### Calculated formation energy, shear modulus and mean nearest-neighbour distance across crystals of space group P-3m1

We calculated the formation energy, shear modulus and mean nearest-neighbour distance of 8 crystals of space group P-3m1. The method was PET-OMat-S+D3(BJ), and the program was UPET 0.3.1. The results fill the table below. Unlike the other values, the mean atomic mass is fixed by the formula alone.

| crystal | formation energy (eV/atom) | shear modulus (GPa) | mean nearest-neighbour distance (Å) | mean atomic mass (u) |
|---|---|---|---|---|
| Hf2CN4 | -1.282 | 32.32 | 1.7156 | 61 |
| Mg3P2 | -0.671 | 33.47 | 2.5596 | 27 |
| Mg3As2 | -0.601 | 27.81 | 2.6488 | 45 |
| W2Te3Se | -0.179 | 33.83 | 2.6650 | 138 |
| ZrHf3Se8 | -1.342 | 28.83 | 2.6700 | 105 |
| Mg3Sb2 | -0.342 | 19.27 | 2.8618 | 63 |
| Mg3Bi2 | -0.165 | 14.88 | 2.9529 | 98 |
| Bi3Te2S | -0.222 | 15.54 | 2.9850 | 152 |

The shear modulus ranges from 14.88 GPa for Mg3Bi2 up to 33.83 GPa for W2Te3Se. Crystals with a larger mean nearest-neighbour distance mostly have a lower shear modulus. The rule is not strict, though. The tendency does not hold for W2Te3Se and Hf2CN4. With 2.6650 Å against 1.7156 Å, W2Te3Se has the larger mean nearest-neighbour distance, but with 33.83 GPa against 32.32 GPa, its shear modulus is higher. Look at Mg3P2 33.47 GPa, Mg3As2 27.81 GPa, Mg3Sb2 19.27 GPa, Mg3Bi2 14.88 GPa. Only one element changes, down a single group, and the shear modulus goes down every time.